### Elastic constant C12, elastic constant C33 and maximum zone-centre phonon frequency without LO shift of crystals of four elements

This entry lists 8 crystals of four elements together with their elastic constant C12, elastic constant C33 and maximum zone-centre phonon frequency without LO shift, which I obtained from PET-OMat-S calculations in UPET 0.3.1. The column with mean atomic mass is taken from the formula, not from any calculation.

| crystal | structure | mean atomic mass (u) | C12 (GPa) | C33 (GPa) | max. phonon at Γ, no LO shift (cm⁻¹) |
|---|---|---|---|---|---|
| K2Mg2BiSb | P4mm | 76 | 6.7 | 30.11 | 245 |
| Mg2HgSe2S | I-4m2 | 73 | 27.9 | 54.84 | 302 |
| Li2Cu2SnS4 | I-42m | 43 | 30.0 | 56.17 | 413 |
| Cd2Hg2Te3Se | P3m1 | 136 | 29.1 | 60.97 | 155 |
| ZnBe3Se2S2 | R3m | 39 | 41.3 | 172.61 | 593 |
| CoNiMo2Si2 | R-3m | 61 | 176.9 | 214.86 | 289 |
| TaAlW5Mo | R3m | 153 | 189.7 | 412.64 | 304 |
| TaWMo2N2 | P4mm | 97 | 279.0 | 497.57 | 591 |

Where the elastic constant C33 is higher, the elastic constant C12 tends to be higher too, with some exceptions. Compare Cd2Hg2Te3Se with Li2Cu2SnS4: the first has the higher elastic constant C33 (60.97 GPa against 56.17 GPa) and still the lower elastic constant C12 (29.1 GPa against 30.0 GPa).